The following table summarises the volume per atom and static permittivity obtained so far for 11 crystals that contain lithium. Every value comes from a calculation with PBEsol, run in the unnamed code.

```
crystal	structure	volume per atom (Å³)	static relative permittivity
NaLi2TaSe3S	Cm	33.4	4.0
KLi3Tl2I3Br3	Cm	29.8	17.1
Na3LiAgBr2Cl3	Imm2	21.9	12.8
Li2Se	antifluorite	17.5	7.9
LiCl	rock salt	16.2	11.5
NaLi2Sc3N3Cl3	Cm	14.7	13.7
Ca3LiMgB3N6	R-3m	11.8	15.8
LiPTeO6	Imma	11.6	12.6
LiTa2AgO6	R3	11.4	60.1
LiC	Immm	11.4	6.2
LiSiBO4	I-4	9.5	6.2
```

The highest static permittivity in the table belongs to LiTa2AgO6 (60.1), and the lowest to NaLi2TaSe3S (4.0). Knowing the volume per atom of a crystal in this table tells us little about its static permittivity. The 3 crystals that contain oxygen have a mean static permittivity of 26.3, against 11.1 for the remaining ones.